**A comparison of minimum direct gaps across crystals of two elements**

For this report I calculated the minimum direct gaps of 8 crystals of two elements, using G0W0@PBEsol in VASP 6.6.1, and the results are gathered in the table below. All structures had first been relaxed with PBE, and these relaxed structures were then used for the calculations. It should be said that the mean atomic mass is taken from the formula and is not an output of the calculations.

| crystal | structure | minimum direct gap (eV) | mean atomic mass (u) |
|---|---|---|---|
| MgTe | wurtzite | 3.481 | 76.0 |
| BeTe | wurtzite | 3.679 | 68.3 |
| NaBr | CsCl type | 5.776 | 51.4 |
| BeSe | wurtzite | 5.239 | 44.0 |
| InF3 | ReO3 type | 7.693 | 43.0 |
| ZrO2 | rutile | 5.106 | 41.1 |
| BeS | wurtzite | 6.575 | 20.5 |
| SiO2 | P3_121 | 8.944 | 20.0 |

Crystals whose mean atomic mass is higher mostly turn out to have a smaller minimum direct gap. NaBr goes against this. Its mean atomic mass is higher than that of ZrO2 (51.4 u against 41.1 u), yet its minimum direct gap is larger (5.776 eV against 5.106 eV).